Using VASP, we computed the band gap and mean nearest-neighbour distance of 11 crystals of space group Fm-3m at the r2SCAN level. The results are listed in the table. The mean atomic mass is included for reference and is fixed by the formula, independent of the calculations.

```
crystal     band gap (eV)  mean nearest-neighbour distance (Å)  mean atomic mass (u)
TaNb3                 0.0                                 2.86                114.92
RbK2BiI6              3.2                                 3.40                113.40
K3LaI6                3.8                                 3.44                101.76
WPb3S6                0.0                                 2.63                 99.78
Ba2ScNbSe6            0.0                                 2.78                 88.63
Rb2AgBiF6             2.8                                 2.47                 60.18
CsIn2MoF6             0.3                                 2.38                 57.25
Rb2BiAsO6             0.0                                 2.11                 55.08
SrLaNi2S6             0.0                                 2.47                 53.63
Ca6AuSiN2             0.0                                 2.60                 49.35
Na2PdF6               2.5                                 2.09                 29.60
```

Values of the mean nearest-neighbour distance span the interval between 2.09 Å, found for Na2PdF6, and 3.44 Å, found for K3LaI6. In general, the mean nearest-neighbour distance increases with the mean atomic mass, so that a higher mean atomic mass mostly goes along with a larger mean nearest-neighbour distance. Comparing CsIn2MoF6 and Ca6AuSiN2 shows a deviation from this behaviour, since CsIn2MoF6 combines a higher mean atomic mass (57.25 u against 49.35 u) with a mean nearest-neighbour distance that is smaller (2.38 Å against 2.60 Å). Another deviation is found when TaNb3 is compared with K3LaI6. The higher mean atomic mass belongs to TaNb3 (114.92 u, compared with 101.76 u for K3LaI6), but the mean nearest-neighbour distance of TaNb3, 2.86 Å, is smaller than that of K3LaI6, 3.44 Å. Although the mean atomic mass is almost identical for K3LaI6 (101.76 u) and WPb3S6 (99.78 u), the mean nearest-neighbour distance differs markedly, at 3.44 Å and 2.63 Å, respectively.